For 10 point defects in crystals that contain aluminium, gap between filled and empty levels and defect formation energy were computed using PBE in Quantum ESPRESSO, and the results are collected below.

| crystal | crystal structure | defect | gap between filled and empty levels (eV) | defect formation energy (eV) |
|---|---|---|---|---|
| ScAlO3 | C2/m | O vacancy (4-fold site), cell of 29 atoms | 1.693 | 6.4 |
| GaAlP2 | R3m | P-on-Al antisite, cell of 28 atoms | 0.380 | 3.1 |
| Al2GaInN4 | I-4 | Al vacancy (site 1 of 2), cell of 31 atoms | 0.249 | 8.8 |
| ScAlIn4N6 | Cm | Al-on-In antisite (site 3 of 4), cell of 36 atoms | 0.805 | −2.5 |
| Al3Sb2As | P-4m2 | H interstitial, cell of 25 atoms | 0.000 | 1.5 |
| AlGa5P6 | P3m1 | Ga-on-P antisite (site 2 of 6), cell of 36 atoms | 0.000 | 2.4 |
| Al2GaN3 | Cm | Ga vacancy (site 2 of 2), cell of 35 atoms | 0.239 | 7.0 |
| InAlN2 | R3m | N vacancy (next to 3 Al and 1 In), cell of 27 atoms | 0.000 | 3.4 |
| Al3GaO6 | R3 | Al vacancy (site 3 of 3), cell of 39 atoms | 0.000 | 11.6 |
| Al2GaAs2P | Pm | H interstitial, cell of 25 atoms | 0.000 | 1.7 |

Splitting the table, the 6 crystals that contain gallium give a mean gap between filled and empty levels of 0.145 eV, and the remaining ones 0.625 eV. Plotted against each other, defect formation energy and gap between filled and empty levels show no clear pattern for these crystals.